This table holds the degree of spin polarisation near the Fermi level and Fermi velocity of 13 crystals of two elements. All values were computed in CP2K 2026.2 at the LDA level. Structural relaxation was done first, with PBEsol, and the calculations here were run on the resulting structures.

```
crystal	structure	degree of spin polarisation (%)	mean Fermi velocity (×10⁵ m/s)
ZnCo	WC type	65.75	2.7
MnGa	P4/mmm	29.23	5.2
AlFe3	Fm-3m	52.92	2.6
FeCo3	Pmmm	66.33	3.3
FeCo2	I4/mmm	55.80	4.0
MnFe	CsCl type	44.16	3.4
MnFe	Cmme	49.97	2.4
Fe3Ge	Cu3Au type	53.44	2.6
CrGe	zinc blende	0.60	1.7
CrTe	NiAs type	37.71	3.8
FeCo	Cmme	67.03	2.8
CrSb	NiAs type	27.85	4.7
FeCo	P2_1/m	67.28	3.2
```

The degrees of spin polarisation near the Fermi level do not follow the Fermi velocities in any clear way in these data. The 3 crystals that contain chromium have a mean degree of spin polarisation near the Fermi level of 22.05 %, the others one of 55.19 %.